I calculated the maximum shift of a host atom, maximum gap near the Fermi level and outward shift of the neighbours of 9 point defects in crystals that contain tellurium with PBEsol, running GPAW, and set out the values in the table below.

```
crystal     crystal structure                                                              defect  max. shift of a host atom (Å)  max. gap near the Fermi level (eV)  mean outward shift of neighbours (Å)
KNaLi2Te2                Pmma                                        Li vacancy, cell of 23 atoms                           0.15                                 2.0                                  0.03
ZnTe                   P6_3mc                          Te vacancy (site 2 of 2), cell of 31 atoms                           1.20                                 1.1                                 −0.09
Ga6Te3SeS2                  –                           Te-on-S antisite, sheet, cell of 36 atoms                           0.13                                 1.1                                  0.10
BiSbTe3                     –  Sb-on-Te antisite (next to 3 Bi and 3 Sb), sheet, cell of 20 atoms                           0.17                                 0.6                                 −0.06
SbAsTe2S                    –                           S-on-As antisite, sheet, cell of 35 atoms                           0.49                                 0.6                                  0.09
Bi3SbTe6                    –                   Te vacancy (site 1 of 6), sheet, cell of 19 atoms                           0.25                                 0.5                                 −0.08
Mo3Te2S4                    –          Mo vacancy (next to 3 S and 3 Te), sheet, cell of 26 atoms                           0.37                                 0.5                                 −0.04
SnPbTeS                   R3m                                        Pb vacancy, cell of 27 atoms                           0.25                                 0.3                                  0.08
Zn2HgTe2Se               P3m1                  Hg-on-Te antisite (next to 4 Zn), cell of 24 atoms                           0.13                                 0.2                                  0.05
```

Between outward shift of the neighbours and maximum gap near the Fermi level the table shows no evident connection. Of the crystals in the table, the Li vacancy in KNaLi2Te2 has the largest maximum gap near the Fermi level, 2.0 eV, and the Hg-on-Te antisite in Zn2HgTe2Se the smallest, 0.2 eV.